## Hafnium-doped crystals: change in volume per atom, substitution energy and maximum gap near the Fermi level

For 11 hafnium-doped crystals, we worked out the change in volume per atom, substitution energy and maximum gap near the Fermi level. The method was PBEsol, and the program was VASP. The table shows the values.

| crystal | crystal structure | defect | change in volume (%) | substitution energy (eV) | max. gap near the Fermi level (eV) |
|---|---|---|---|---|---|
| LuYTa2O8 | C2 | Hf-doped, cell of 24 atoms | 0.4 | 0.861 | 3.94 |
| VCoSi | I-4m2 | Hf-doped, −1% biaxial strain in the (001) plane, cell of 24 atoms | 1.7 | 0.418 | 0.40 |
| TaNbO5 | Pm | Hf-doped, cell of 28 atoms | 1.2 | 0.333 | 1.76 |
| Ga4In2AsP5 | Cm | Hf-doped, cell of 24 atoms | 0.2 | 0.149 | 0.69 |
| AlGa2In2P5 | R3m | Hf-doped, cell of 30 atoms | 0.1 | 0.051 | 0.83 |
| ZrSiC2 | P3m1 | Hf-doped, cell of 32 atoms | -0.2 | -0.206 | 0.73 |
| YSc4InN6 | C2/m | Hf-doped, cell of 36 atoms | -0.1 | -0.275 | 0.69 |
| ZrO2 | P4_2/nmc | Hf-doped, cell of 24 atoms | -0.3 | -0.289 | 4.02 |
| SrTiO3 | cubic perovskite | Hf-doped, cell of 35 atoms | 2.3 | -0.791 | 1.98 |
| BaSrTi2O6 | Pmm2 | Hf-doped, cell of 40 atoms | 2.0 | -1.020 | 2.14 |
| ZnO | wurtzite | Hf-doped, cell of 36 atoms | 3.2 | -2.622 | 0.67 |

For these crystals, the change in volume per atom does not follow the maximum gap near the Fermi level in any clear way. Taking only the 6 crystals that contain oxygen, the mean maximum gap near the Fermi level is 2.42 eV. Taking all the others, it is 0.67 eV. In the table, the maximum gap near the Fermi level ranges from 0.40 eV for Hf-doped VCoSi to 4.02 eV for Hf-doped ZrO2. So Hf-doped ZrO2 has the largest maximum gap near the Fermi level and Hf-doped VCoSi the smallest maximum gap near the Fermi level. We only look at neutral defects. Their energies refer to exchange of atoms with the pure elements.